This table gives surface energy and mean nearest-neighbour distance for 11 films with (10-11) faces that contain oxygen. None of these values are measured. They come from SevenNet-l3i5 calculations carried out in SevenNet.

<table>
<tr><th>crystal</th><th>crystal structure</th><th>film</th><th>surface energy (J/m²)</th><th>mean nearest-neighbour distance (Å)</th></tr>
<tr><td>Al2O3(10-11)</td><td>R-3c</td><td>9.9 Å</td><td>2.02</td><td>1.81</td></tr>
<tr><td>CoAs2O6(10-11)</td><td>P-31m</td><td>6.1 Å</td><td>0.70</td><td>1.82</td></tr>
<tr><td>AlGaO3(10-11)</td><td>R-3</td><td>4.0 Å</td><td>1.09</td><td>1.85</td></tr>
<tr><td>ZnGeO3(10-11)</td><td>R-3</td><td>12.4 Å</td><td>1.14</td><td>1.87</td></tr>
<tr><td>TiO2(10-11)</td><td>P3_121</td><td>3.9 Å</td><td>0.56</td><td>1.89</td></tr>
<tr><td>TiZnO3(10-11)</td><td>R-3</td><td>4.2 Å</td><td>0.58</td><td>1.90</td></tr>
<tr><td>GaInO3(10-11)</td><td>R-3</td><td>8.6 Å</td><td>1.39</td><td>1.94</td></tr>
<tr><td>NaNbO3(10-11)</td><td>R-3</td><td>8.9 Å</td><td>0.62</td><td>1.98</td></tr>
<tr><td>Ti6NO(10-11)</td><td>P-31c</td><td>8.0 Å</td><td>1.25</td><td>2.04</td></tr>
<tr><td>LuInO3(10-11)</td><td>R-3</td><td>9.2 Å</td><td>1.64</td><td>2.11</td></tr>
<tr><td>Zr3O2(10-11)</td><td>R-3c</td><td>6.9 Å</td><td>0.70</td><td>2.18</td></tr>
</table>

Looking at the mean nearest-neighbour distance column, the largest value is 2.18 Å for Zr3O2(10-11) and the smallest is 1.81 Å for Al2O3(10-11). Sorting the table by mean nearest-neighbour distance does not bring the surface energy into any recognizable order.